Calculated density, volume per atom, product of resistivity and mean free path and Debye temperature of crystals that contain hafnium

For 10 crystals that contain hafnium, the table reports the density, volume per atom, product of resistivity and mean free path and Debye temperature as calculated with PBEsol in VASP.

| crystal | structure | density (g/cm³) | volume per atom (Å³) | resistivity × mean free path (×10⁻¹⁶ Ω m²) | elastic Debye temperature (K) |
|---|---|---|---|---|---|
| HfV2C3 | P-3m1 | 8.9 | 9.86 | 14.51 | 746 |
| Hf2AlN | R-3m | 10.7 | 15.44 | 16.16 | 397 |
| HfB2 | P6/mmm | 11.4 | 9.73 | 21.52 | 727 |
| Hf2AlRu3 | P-3m1 | 12.4 | 15.36 | 15.94 | 382 |
| HfOs | CsCl type | 18.3 | 16.68 | 22.30 | 341 |
| Hf2Cu | I4/mmm | 12.9 | 18.01 | 16.93 | 275 |
| Hf3CN2 | P-3m1 | 13.7 | 11.63 | 8.39 | 541 |
| Hf2Pd | I4/mmm | 13.7 | 18.72 | 12.10 | 267 |
| Hf2AlC | R-3m | 10.1 | 16.25 | 18.48 | 401 |
| HfTi3N2 | Amm2 | 7.6 | 12.80 | 13.49 | 560 |

Crystals with a higher Debye temperature tend to have a smaller volume per atom, though not in every case. One exception involves Hf2AlC and Hf2AlRu3. The Debye temperature of Hf2AlC (401 K) exceeds that of Hf2AlRu3 (382 K), while its volume per atom (16.25 Å³) is larger than that of Hf2AlRu3 (15.36 Å³). HfV2C3 shows the highest Debye temperature in the table, at 746 K, while Hf2Pd shows the lowest Debye temperature, at 267 K.